For 6 crystals of space group Im-3m, the formation energy and maximum atomic spin moment were calculated with PBE+U in VASP 6.6.1. The values are collected in the following table.

```
crystal,formation energy (eV/atom),max. spin moment of an atom (μB)
Eu4Rh7Pb6,-0.297,6.7
Gd4Os7Ge6,-0.346,6.9
Gd4MgGa12,-0.490,6.9
Ba4Mn3MoO12,-2.552,3.8
KBa4V3O12,-2.673,0.0
K4CoNi3F12,-2.673,2.8
```

In general, a larger maximum atomic spin moment goes with a higher formation energy, although the trend is not strict. The trend does not hold for Gd4MgGa12 and Eu4Rh7Pb6. Although the maximum atomic spin moment of Gd4MgGa12 is larger, at 6.9 μB compared with 6.7 μB, its formation energy is lower: -0.490 eV/atom against -0.297 eV/atom.